## Calculated change in volume per atom and distance to the site's neighbours of point defects in crystals that contain niobium

The following table gives the change in volume per atom and distance to the site's neighbours of 6 point defects in crystals that contain niobium. Every value in it was calculated with PBEsol in Quantum ESPRESSO 7.5.

| crystal | crystal structure | defect | change in volume (%) | mean distance to neighbours (Å) |
|---|---|---|---|---|
| NbCr2 | cubic Laves | V-doped, cell of 24 atoms | -1.2 | 2.8439 |
| NbCu3S4 | P-43m | 25% P | 0.1 | 2.3228 |
| Ta2NbN3 | Cm | 5.56% C | 0.2 | 2.2161 |
| NbAs | I4_1md | 5.56% Mo | -0.5 | 2.5814 |
| NbPO5 | P4/nmm | As-doped, cell of 28 atoms | 1.9 | 1.6935 |
| Nb2AsC | P6_3/mmc | 25% B | 0.9 | 2.2662 |

The distance to the site's neighbours ranges from 1.6935 Å for As-doped NbPO5 up to 2.8439 Å for V-doped NbCr2. As a rough rule, the larger the change in volume per atom, the smaller the distance to the site's neighbours, with some exceptions. Not every pair fits. For Nb2AsC with 25% B and Ta2NbN3 with 5.56% C the change in volume per atom is 0.9 % and 0.2 %, the distance to the site's neighbours 2.2662 Å and 2.2161 Å, so Nb2AsC with 25% B has the larger distance to the site's neighbours in spite of its larger change in volume per atom.